**Crystals that contain nitrogen: band gap and transverse speed of sound**

We run VASP with RPBE on 10 crystals that contain nitrogen and report their calculated band gap and transverse speed of sound in the table. The mean atomic mass does not come from the calculations but follows from the formula.

| crystal | band gap (eV) | transverse speed of sound (km/s) | mean atomic mass (u) |
|---|---|---|---|
| AlN (rock salt) | 4.38 | 7.2 | 20 |
| ScAl3N4 (Pm-3m) | 2.17 | 6.6 | 23 |
| ScAlN2 (P4/mmm) | 0.81 | 6.3 | 25 |
| Sc3AlN4 (Pm-3m) | 0.50 | 6.1 | 27 |
| TiN (rock salt) | 0.00 | 5.8 | 31 |
| ZrN (rock salt) | 0.00 | 4.5 | 53 |
| CrN (rock salt) | 0.00 | 4.4 | 33 |
| WN2 (P-6m2) | 1.03 | 4.3 | 71 |
| WPN (P3m1) | 0.54 | 3.7 | 76 |
| HfN (rock salt) | 0.00 | 3.3 | 96 |

Crystals with a higher mean atomic mass mostly have a lower transverse speed of sound. An exception is ZrN, whose mean atomic mass of 53 u is higher than that of CrN (33 u), while its transverse speed of sound, 4.5 km/s, is higher than that of CrN, 4.4 km/s. Averaged over the 4 crystals that contain aluminium, the transverse speed of sound comes to 6.5 km/s, against 4.3 km/s for the rest. AlN shows the highest transverse speed of sound in the table (7.2 km/s), while HfN shows the lowest (3.3 km/s).